Below are outward shift of the neighbours, defect formation energy and maximum shift of a host atom of 14 point defects in crystals that contain sulfur. All values were calculated with PET-OMAD-S in UPET.

```
crystal     crystal structure                                                     defect  mean outward shift of neighbours (Å)  defect formation energy (eV)  max. shift of a host atom (Å)
Zn6TeSeS4                P3m1                  S vacancy (site 2 of 4), cell of 35 atoms                                -0.080                          3.70                          0.760
Zn7HgTe2S6               P3m1                  S vacancy (site 3 of 6), cell of 47 atoms                                -0.463                          1.25                          0.641
Pb2SeS                   R-3m                         S-on-Se antisite, cell of 28 atoms                                -0.060                         -0.02                          0.061
CdPbSeS                   R3m                               Se vacancy, cell of 27 atoms                                -0.081                          2.10                          0.337
Sn4TeSe2S5                 Cm                  S vacancy (site 4 of 4), cell of 23 atoms                                 0.102                          1.37                          0.475
Zr2CS                P6_3/mmc                          C-on-S antisite, cell of 32 atoms                                -0.146                          3.62                          0.148
ScZrAgS4                 Imma                               Ag vacancy, cell of 27 atoms                                -0.051                          0.97                          0.084
Pb4TeSeS2                P2/m                  S vacancy (site 2 of 2), cell of 31 atoms                                -0.055                          2.14                          0.099
HfSnTe2S2                Imma                        Sn-on-Te antisite, cell of 24 atoms                                -0.170                          0.16                          1.044
TiSn3S8                  R-3m                               Sn vacancy, cell of 23 atoms                                -0.184                          2.22                          0.850
ZrSnSe2S2                 P-4         Se-on-Sn antisite (next to 4 Se), cell of 24 atoms                                -0.027                          2.19                          0.041
MgZn2CdS4                  Pm  S vacancy (next to 1 Cd, 2 Mg and 1 Zn), cell of 31 atoms                                -0.299                          3.33                          0.758
SiS2                    I-42d                               Si vacancy, cell of 29 atoms                                -0.507                          4.13                          0.876
SnPbSeS                  Pmm2                        Pb-on-Sn antisite, cell of 32 atoms                                 0.039                         -0.20                          0.171
```

On the whole, maximum shift of a host atom runs against outward shift of the neighbours: the larger the outward shift of the neighbours, the smaller the maximum shift of a host atom, with exceptions. Compare the S vacancy in Sn4TeSe2S5 and the S-on-Se antisite in Pb2SeS. The S vacancy in Sn4TeSe2S5 has a larger outward shift of the neighbours (0.102 Å vs -0.060 Å), but its maximum shift of a host atom is larger: 0.475 Å vs 0.061 Å. Maximum shift of a host atom averages 0.091 Å over the 3 crystals that contain zirconium and 0.552 Å over the remaining ones. For the S vacancy in Zn6TeSeS4 and the Se vacancy in CdPbSeS, outward shift of the neighbours nearly matches (-0.080 Å vs -0.081 Å), but maximum shift of a host atom does not (0.760 Å vs 0.337 Å).

The defect energies are for neutral defects, with atoms exchanged with the pure elements.